Results for crystals that contain iron: band gap on the k-point mesh and net spin moment per atom

Calculated values of band gap on the k-point mesh and net spin moment per atom follow for 17 crystals that contain iron. Method: r2SCAN. Program: VASP. Crystal structures were relaxed with PBE+U before these calculations. Zero stands for any gap under 0.1 eV. The mean atomic mass comes from the formula, not from the calculations.

```
crystal                gap on the k-point mesh (eV)  net moment per atom (μB)  mean atomic mass (u)
Fe2PbO3 (P2_1/m)                                1.4                     0.000                    61
BaBe2FeO4 (P-62c)                               1.9                     0.500                    34
MgZnFe10O16 (Cm)                                0.0                     0.000                    32
BaHfFe2O6 (R-3c)                                1.9                     0.000                    52
Li2AlFeO4 (Pc)                                  2.6                     0.625                    20
Ga2FeP3O12 (C2)                                 2.3                     0.278                    27
Nb2CrFeO8 (Imm2)                                1.0                     0.167                    35
FeCu2O2F (P-3m1)                                0.0                     0.824                    39
Cs2RbFe2F9 (P6_3/mmc)                           2.8                     0.714                    45
Rb3ZnFe2F9 (P6_3/mmc)                           0.0                     0.533                    40
V3Fe2PbO8 (Ama2)                                0.5                     0.072                    43
Fe2CoCu3O6 (C2/m)                               0.0                     1.097                    38
NaAlFeF6 (Imma)                                 1.4                     0.000                    24
Mn3FeAg2O8 (Pmc2_1)                             0.3                     1.072                    40
LiYFeF6 (Cc)                                    1.3                     0.444                    30
VFeCuO4 (C222_1)                                0.5                     0.000                    33
CrFe3Ag4O8 (C2/m)                               0.4                     0.125                    49
```

The band gap on the k-point mesh and the net spin moment per atom appear unrelated across this table.